# Density of states near the Fermi level, volume per atom and formation energy in a set of crystals that contain hafnium

Below you'll find density of states near the Fermi level, volume per atom and formation energy of 8 crystals that contain hafnium, as calculated with PBEsol in VASP.

| crystal | structure | DOS within 0.2 eV of the Fermi level (states/eV per atom) | volume per atom (Å³) | formation energy (eV/atom) |
|---|---|---|---|---|
| HfSiGe | C2/c | 0.31 | 16.46 | -0.565 |
| HfNiSiGe | Pmn2_1 | 0.33 | 14.65 | -0.507 |
| SrHfNi4Si4 | C2/m | 0.63 | 14.45 | -0.682 |
| YHfFe4 | F-43m | 0.73 | 14.29 | -0.193 |
| Hf4VC5 | R-3m | 0.29 | 11.50 | -0.878 |
| Zr2HfNbN4 | R3m | 0.37 | 11.34 | -1.791 |
| HfTa2NbC4 | P2/m | 0.31 | 11.24 | -0.779 |
| Hf3Nb2N5 | R-3m | 0.35 | 10.98 | -1.675 |

In this table, density of states near the Fermi level and formation energy don't appear to be related in any clear way. YHfFe4 has the highest density of states near the Fermi level here (0.73 states/eV per atom), and Hf4VC5 the lowest (0.29 states/eV per atom).